# Results for crystals that contain oxygen: formation energy, density and effective electron mass

The table below lists the formation energy, density and effective electron mass of 12 crystals that contain oxygen, calculated with PBEsol in GPAW 26.7.0.

| crystal | structure | formation energy (eV/atom) | density (g/cm³) | electron mass (mₑ) |
|---|---|---|---|---|
| TaAgO3 | cubic perovskite | -1.963 | 9.023 | 0.3 |
| ZrGeO4 | Cmmm | -2.544 | 5.676 | 0.4 |
| BaSrTiSnO6 | P4/mmm | -2.746 | 6.245 | 0.6 |
| ZrHf2SiO8 | I-4m2 | -3.189 | 6.957 | 0.6 |
| BaTiAl2O6 | I-42m | -2.759 | 5.270 | 1.4 |
| CaAsO3 | Fm-3m | -1.882 | 4.636 | 0.2 |
| HfSiGeSnO8 | Pmmm | -2.255 | 6.807 | 0.3 |
| V2MoO8 | Cmm2 | -2.122 | 3.799 | 0.9 |
| ZrSiO4 | F-43m | -3.002 | 2.170 | 0.7 |
| MgZn2O3 | Imm2 | -1.852 | 4.752 | 0.2 |
| Ba3SeO2 | P-3m1 | -2.277 | 5.776 | 0.4 |
| SnPbBi2O6 | Pmm2 | -1.176 | 8.395 | 0.6 |

- The highest density in the table belongs to TaAgO3 (9.023 g/cm³), the lowest to ZrSiO4 (2.170 g/cm³).
- In this table, the effective electron mass shows no clear dependence on the density.
- Averaged over the 3 crystals that contain tin, the density is 7.149 g/cm³. For the others, the average is 5.340 g/cm³.